Using SevenNet with SevenNet-l3i5, the shear modulus, volume per atom and maximum zone-centre phonon frequency without LO shift of 13 crystals that contain tungsten were calculated, and they are listed in the following table.

```
crystal	shear modulus (GPa)	volume per atom (Å³)	max. phonon at Γ, no LO shift (cm⁻¹)
Ta2IrW (Heusler)	41.84	16.587	103
NbW3 (Fm-3m)	72.85	16.698	147
TaNbW5Mo (R3m)	70.50	16.523	188
Ti2NbCo8W (Pmm2)	70.12	12.304	346
CrAl5CuW (P4/mmm)	37.58	14.282	358
CoNiW2Si2 (R-3m)	30.81	14.638	379
Ta2VWP4 (P3m1)	105.53	15.114	414
TaW3Si5 (Cm)	63.55	14.707	445
TaW3Si8 (Pmmm)	96.79	13.944	464
W5SiB2 (I4/mcm)	101.03	12.906	551
TiWC (P3m1)	83.45	12.627	561
VWN2 (Pmm2)	97.35	9.676	634
MnWB8 (P2/m)	127.98	8.161	933
```

- MnWB8 has the highest maximum zone-centre phonon frequency without LO shift in the table, 933 cm⁻¹, and Ta2IrW has the lowest, 103 cm⁻¹.
- The volume per atom and the maximum zone-centre phonon frequency without LO shift tend to move in opposite directions: a larger volume per atom usually goes with a lower maximum zone-centre phonon frequency without LO shift.
- The tendency does not hold for TaW3Si5 and Ti2NbCo8W. Although the volume per atom of TaW3Si5 is larger (14.707 Å³ against 12.304 Å³), its maximum zone-centre phonon frequency without LO shift is higher (445 cm⁻¹ against 346 cm⁻¹).
- Ta2VWP4 and CrAl5CuW form another exception: Ta2VWP4 has the larger volume per atom (15.114 Å³ against 14.282 Å³), but its maximum zone-centre phonon frequency without LO shift of 414 cm⁻¹ is higher than the 358 cm⁻¹ of CrAl5CuW.
- Taking the 3 crystals that contain niobium separately, their mean maximum zone-centre phonon frequency without LO shift is 227 cm⁻¹, compared with 484 cm⁻¹ for the remaining crystals.

Calculations of this kind cannot tell whether every crystal in this list can actually be made. Some are known only on paper.